Crystals of four elements, calculated density and volume per atom

We calculated density and volume per atom for 15 crystals of four elements with PBE, using GPAW. The table gives the results. The mean atomic mass is derived from the formula rather than computed.

```
crystal               density (g/cm³)  mean atomic mass (u)  volume per atom (Å³)
Ta2NbCN2 (P3m1)                12.324                    82                  11.1
SrCaSn2O6 (P4/mmm)              5.645                    46                  13.6
BaTaSbO6 (F-43m)                6.909                    60                  14.3
K2Si2Pb2O7 (P-3)                4.904                    51                  17.2
GaCd2CuS4 (Cm)                  4.460                    61                  22.6
La2Be3As3P (Amm2)               4.326                    62                  23.9
Ca2ZrHfS6 (R3)                  3.765                    54                  23.9
ZnCdSeS (P3m1)                  4.866                    72                  24.6
Si3Ge8Sn2Pb (Cm)                5.103                    79                  25.8
MgZn2TeSe2 (P3m1)               4.569                    73                  26.7
AlInBiP (Pmm2)                  5.423                    95                  29.2
MgZnCdTe3 (P3m1)                4.883                    97                  33.2
Cs4MnCoS4 (I222)                3.860                    77                  33.3
Cs2Sn2Br3Cl3 (P-4m2)            3.695                    85                  38.2
Rb2SnPbI6 (P4/mmm)              4.112                   126                  50.8
```

The mean atomic mass and the volume per atom largely follow each other: a higher mean atomic mass usually comes with a larger volume per atom. Against this tendency, Ta2NbCN2 has a higher mean atomic mass than Ca2ZrHfS6 (82 u against 54 u) and still a smaller volume per atom (11.1 Å³ against 23.9 Å³). Of the crystals listed, 3 contain oxygen. Their mean volume per atom is 15.0 Å³, compared with 28.6 Å³ for the others.